## Calculated density, band gap and mean nearest-neighbour distance for crystals of three elements

The table below covers 10 crystals of three elements. The density, band gap and mean nearest-neighbour distance in it were calculated with vdW-DF, using SIESTA 5.4.2. You get the mean atomic mass straight from the formula, so it isn't a calculated result.

```
crystal,structure,density (g/cm³),band gap (eV),mean nearest-neighbour distance (Å),mean atomic mass (u)
LaZnAg,P-6m2,6.8,0.000,2.9712,104
TiCu2Mo,Pmn2_1,7.7,0.000,2.6309,68
Ir3RuO8,Immm,10.0,0.000,1.9906,67
Al2CuAg,Cm,5.7,0.000,2.6934,56
LiTaO3,R3c,7.0,3.762,1.9596,47
BaTiO3,P4mm,5.5,1.743,2.1075,47
CaMoO3,cubic perovskite,4.8,0.000,2.1636,37
SrTiO3,P4mm,4.8,1.823,2.0904,37
ZrSiO4,I4_1/amd,4.4,4.382,1.7385,31
Ti2CN4,P-3m1,3.5,0.913,1.6746,23
```

There's a tendency here in the other direction. Where the mean nearest-neighbour distance is larger, the band gap is usually smaller. If you compare LiTaO3 with Ti2CN4, it goes against the trend. LiTaO3 has the larger mean nearest-neighbour distance (1.9596 Å against 1.6746 Å), and still its band gap (3.762 eV) is larger than that of Ti2CN4 (0.913 eV). So two crystals can match in mean nearest-neighbour distance and still differ in band gap: Ir3RuO8 and LiTaO3 have 1.9906 Å and 1.9596 Å, but 0.000 eV and 3.762 eV.